**C-axis product of resistivity and mean free path, density, Grüneisen parameter and heat capacity at 300 K of crystals that contain lithium**

The table holds 9 crystals that contain lithium. It lists their c-axis product of resistivity and mean free path, density, Grüneisen parameter and heat capacity at 300 K. VASP 6.6.1 was used to compute these with PBEsol.

```
crystal  structure  c-axis product of resistivity and mean free path (×10⁻¹⁶ Ω m²)  density (g/cm³)  Grüneisen parameter at 300 K  isobaric heat capacity at 300 K (J/(K·mol of atoms))
NaLi5        P-62m                                                           10.92              0.7                          0.87                                                 24.15
Li3Ga2        R-3m                                                           18.04              3.6                          1.35                                                 22.76
LiCu2P2     I4/mmm                                                           16.40              4.7                          1.82                                                 23.30
LiCu        P4/mmm                                                            8.75              4.7                          1.43                                                 22.70
LiAg      I4_1/amd                                                            8.26              6.1                          1.43                                                 23.48
LiAg     CsCl type                                                            9.47              6.3                          1.92                                                 23.68
LiPd       WC type                                                           31.78              7.0                          1.46                                                 22.55
LiPt       WC type                                                           30.50             12.5                          1.60                                                 22.37
LiIr       WC type                                                          865.31             12.6                          1.54                                                 22.28
```

The c-axis product of resistivity and mean free path ranges from 8.26 ×10⁻¹⁶ Ω m² to 865.31 ×10⁻¹⁶ Ω m². The low end is LiAg (I4_1/amd). The high end is LiIr. Crystals with a larger c-axis product of resistivity and mean free path mostly have a lower heat capacity at 300 K. This is a tendency, not a strict rule. An exception: NaLi5 has a c-axis product of resistivity and mean free path of 10.92 ×10⁻¹⁶ Ω m², above the 8.75 ×10⁻¹⁶ Ω m² of LiCu. Its heat capacity at 300 K, 24.15 J/(K·mol of atoms), is higher than the 22.70 J/(K·mol of atoms) of LiCu.